Calculated lattice parameter a and density of crystals of space group I4mm that contain oxygen

The table below gives the lattice parameter a and density of 9 crystals of space group I4mm that contain oxygen, calculated with PBE in CP2K. The mean atomic mass requires no calculation, being determined by the formula.

| crystal | a (Å) | density (g/cm³) | mean atomic mass (u) |
|---|---|---|---|
| CaZrCuO4 | 3.796 | 5.11 | 36.98 |
| KLaRuO4 | 3.918 | 5.85 | 49.01 |
| Sr3HfVO7 | 4.024 | 6.00 | 50.36 |
| Sr3ZrTiO7 | 4.083 | 4.92 | 42.83 |
| WSiO5 | 4.937 | 4.65 | 41.70 |
| WGeO5 | 5.095 | 4.86 | 48.07 |
| TiWO5 | 5.154 | 4.21 | 44.53 |
| WSnO5 | 5.339 | 4.77 | 54.65 |
| TaSbO5 | 5.356 | 4.75 | 54.67 |

At 5.356 Å, the lattice parameter a of TaSbO5 is the largest in the table. The lattice parameter a of CaZrCuO4, at 3.796 Å, is the smallest. Crystals with a larger lattice parameter a tend to have a lower density. The tendency does not hold for Sr3HfVO7 and CaZrCuO4. Here the crystal with the larger lattice parameter a, Sr3HfVO7 (4.024 Å against 3.796 Å), has the higher density (6.00 g/cm³ against 5.11 g/cm³). The comparison of WSnO5 with WSiO5 gives a further exception. The lattice parameter a is 5.339 Å for WSnO5 and 4.937 Å for WSiO5, so WSnO5 has the larger lattice parameter a, yet its density of 4.77 g/cm³ is higher than the value of 4.65 g/cm³ for WSiO5.

It should be borne in mind that calculations such as these do not establish whether the crystals can be made. Several exist only on paper.